This brief covers 16 crystals of three elements. Their degree of spin polarisation near the Fermi level, density of states near the Fermi level and maximum atomic spin moment were calculated with optB88-vdW, run in SIESTA. Structures come from an earlier relaxation with PBE.

| crystal | structure | degree of spin polarisation (%) | DOS within 0.2 eV of the Fermi level (states/eV per atom) | max. spin moment of an atom (μB) |
|---|---|---|---|---|
| MnCo2Pd | P4mm | 31.76 | 1.26 | 3.361 |
| MnCo2Pt | P4mm | 18.78 | 1.23 | 3.190 |
| FeCo3Ni4 | P2/m | 71.31 | 1.12 | 2.680 |
| Cr2AsP | P-6m2 | 24.13 | 0.63 | 2.255 |
| Cr2GaCo | Heusler | 60.48 | 1.15 | 2.244 |
| MnAl2Cu | P4/mmm | 3.86 | 0.40 | 2.150 |
| Lu2Al3Fe | R-3m | 23.26 | 0.80 | 2.060 |
| VWO4 | I-4m2 | 74.38 | 0.51 | 2.008 |
| YHf2V | Pmm2 | 5.36 | 1.12 | 1.779 |
| Al2FeB6 | R-3m | 68.92 | 0.16 | 1.776 |
| Zr3VN | Cmcm | 3.67 | 0.88 | 1.746 |
| MnCo2Ni | P4mm | 4.99 | 1.44 | 1.657 |
| Co3Ni4Cu | P2/m | 73.61 | 1.28 | 1.636 |
| ScCrB4 | Pmmm | 26.72 | 0.23 | 1.229 |
| Co3HgC | Pm-3m | 58.06 | 1.09 | 0.385 |
| Ru6GePb | P-6m2 | 0.19 | 1.86 | 0.055 |

Of all the entries, MnCo2Pd has the largest maximum atomic spin moment, at 3.361 μB. The smallest maximum atomic spin moment, 0.055 μB, is found for Ru6GePb. The degree of spin polarisation near the Fermi level does not follow the maximum atomic spin moment in any clear way here. A similar maximum atomic spin moment does not mean a similar degree of spin polarisation near the Fermi level. For Al2FeB6 and Zr3VN the maximum atomic spin moment is 1.776 μB and 1.746 μB, but the degree of spin polarisation near the Fermi level is 68.92 % and 3.67 %.